Band gap and energy above the bulk for a set of sheets that contain bromine

This table contains 20 sheets that contain bromine. Their band gap and energy above the bulk were computed with PBE+D3(BJ) in GPAW 26.7.0.

```json
[
  {"crystal": "WPBr", "form": "3 layers", "band gap (eV)": 0.00, "energy above the bulk (J/m²)": 1.207},
  {"crystal": "VAsBr", "form": "2 layers", "band gap (eV)": 0.00, "energy above the bulk (J/m²)": 0.696},
  {"crystal": "NbBrN", "form": "3 layers", "band gap (eV)": 0.00, "energy above the bulk (J/m²)": 0.547},
  {"crystal": "Pt2PBr", "form": "single layer", "band gap (eV)": 0.53, "energy above the bulk (J/m²)": 0.520},
  {"crystal": "AuBiAsBr", "form": "2 layers", "band gap (eV)": 0.00, "energy above the bulk (J/m²)": 0.461},
  {"crystal": "HfTiAs2Br2", "form": "single layer", "band gap (eV)": 1.18, "energy above the bulk (J/m²)": 0.422},
  {"crystal": "PtPBr", "form": "3 layers", "band gap (eV)": 0.55, "energy above the bulk (J/m²)": 0.406},
  {"crystal": "NbInP2Br2", "form": "2 layers", "band gap (eV)": 0.27, "energy above the bulk (J/m²)": 0.350},
  {"crystal": "Hf2As2IBr", "form": "single layer", "band gap (eV)": 0.00, "energy above the bulk (J/m²)": 0.328},
  {"crystal": "Zn2PBr", "form": "3 layers", "band gap (eV)": 0.00, "energy above the bulk (J/m²)": 0.321},
  {"crystal": "NbSe2Br2", "form": "2 layers", "band gap (eV)": 0.95, "energy above the bulk (J/m²)": 0.311},
  {"crystal": "CuBrCl", "form": "3 layers", "band gap (eV)": 0.00, "energy above the bulk (J/m²)": 0.278},
  {"crystal": "NiBr2", "form": "4 layers", "band gap (eV)": 0.67, "energy above the bulk (J/m²)": 0.256},
  {"crystal": "GaSBr", "form": "single layer", "band gap (eV)": 1.41, "energy above the bulk (J/m²)": 0.244},
  {"crystal": "TiPbBr6", "form": "4 layers", "band gap (eV)": 1.22, "energy above the bulk (J/m²)": 0.217},
  {"crystal": "AgSbBr4", "form": "single layer", "band gap (eV)": 1.42, "energy above the bulk (J/m²)": 0.213},
  {"crystal": "Bi2I5Br", "form": "single layer", "band gap (eV)": 2.56, "energy above the bulk (J/m²)": 0.191},
  {"crystal": "InBr3", "form": "2 layers", "band gap (eV)": 2.70, "energy above the bulk (J/m²)": 0.190},
  {"crystal": "BiSbBr6", "form": "2 layers", "band gap (eV)": 2.44, "energy above the bulk (J/m²)": 0.180},
  {"crystal": "YBr3", "form": "3 layers", "band gap (eV)": 3.75, "energy above the bulk (J/m²)": 0.180}
]
```

In most cases, the energy above the bulk is lower where the band gap is larger. An exception is formed by HfTiAs2Br2 and CuBrCl: HfTiAs2Br2 has the larger band gap (1.18 eV against 0.00 eV), yet its energy above the bulk is higher (0.422 J/m² against 0.278 J/m²). The mean energy above the bulk is 0.561 J/m² among the 5 crystals that contain phosphorus and 0.314 J/m² among the others.